Results for crystals of space group P6_3/mmc: minimum direct gap, mean nearest-neighbour distance and shear modulus

The following table holds the minimum direct gap, mean nearest-neighbour distance and shear modulus of 11 crystals of space group P6_3/mmc. All values come from calculations with r2SCAN in VASP.

```
crystal  minimum direct gap (eV)  mean nearest-neighbour distance (Å)  shear modulus (GPa)
MoN2                         1.3                                 1.62                  217
WN2                          1.8                                 1.63                  241
AlN                          4.1                                 1.90                  137
GaN                          1.8                                 1.91                   89
YScO3                        3.7                                 2.11                   75
ScN                          1.6                                 2.15                   75
KTaO2                        1.5                                 2.27                  104
YN                           1.4                                 2.32                   55
SrO                          3.0                                 2.47                   26
SrGa2P2                      0.8                                 2.57                   53
BaAgAs                       0.3                                 2.94                   33
```

The largest value of the shear modulus belongs to WN2 (241 GPa) and the smallest to SrO (26 GPa). The table shows a tendency for the shear modulus to decrease as the mean nearest-neighbour distance increases. A comparison of KTaO2 and YScO3 runs against this tendency. KTaO2 has the larger mean nearest-neighbour distance of the two (2.27 Å against 2.11 Å), while its shear modulus (104 GPa) is higher than that of YScO3 (75 GPa). The mean shear modulus is 136 GPa among the 6 crystals that contain nitrogen and 58 GPa among the others.